Distance to the site's neighbours and change in volume per atom of point defects in crystals that contain antimony

For each of 19 point defects in crystals that contain antimony, the table shows the distance to the site's neighbours and change in volume per atom. These are calculated values (r2SCAN+rVV10, the unnamed code).

```
crystal,crystal structure,defect,mean distance to neighbours (Å),change in volume (%)
FeSbO4,Cmmm,"Cl-doped, cell of 24 atoms",2.373,6.2
GaSb,zinc blende,"As-doped, cell of 32 atoms",2.779,1.3
In3Sb2As,Imm2,"Se-doped, cell of 30 atoms",2.774,1.1
Cd2Sn2Sb3P,C2,"Pb-doped, cell of 32 atoms",2.829,0.7
Sb2Te2Se,R-3m,"Pb-doped, cell of 35 atoms",3.110,0.0
SrCaSb,I4/mmm,"Sn-doped, cell of 30 atoms",3.378,-0.1
SnSb2Te2Se2,R3m,25% Pb,2.832,-0.1
Sn2Sb2Te4S,P-3m1,"Pb-doped, cell of 36 atoms",3.182,-0.4
GaInSbAs,Pmm2,"Zn-doped, cell of 32 atoms",2.549,-0.5
NbGa2SbO8,Cm,"Si-doped, cell of 48 atoms",1.818,-0.6
GaInSb2,C2,16.7% Se,2.680,-0.6
SnBiSbTe4,C2/m,"In-doped, cell of 42 atoms",3.124,-0.7
Al2InSbAs2,P3m1,11.1% Se,2.652,-0.8
K2Al2Sb2O7,P-3m1,"Si-doped, cell of 26 atoms",1.649,-1.3
CuSbS2,Pnma,"Hf-doped, cell of 32 atoms",2.502,-1.7
GeSb2Te4,R3m,"V-doped, cell of 28 atoms",2.857,-2.3
SnSb2Te4,R-3m,25% Ga,3.039,-2.5
AgSbS,Pnma,"O-doped, cell of 24 atoms",2.240,-3.2
Sb,R-3m,"Ni-doped, cell of 32 atoms",2.732,-3.5
```

Cl-doped FeSbO4 has the largest change in volume per atom in the table, at 6.2 %. Ni-doped Sb has the smallest change in volume per atom, at -3.5 %. Sorting by change in volume per atom leaves the distance to the site's neighbours scattered without a visible pattern. Averaged over the 3 crystals that contain oxygen, the change in volume per atom is 1.4 %. For the others it is -0.8 %.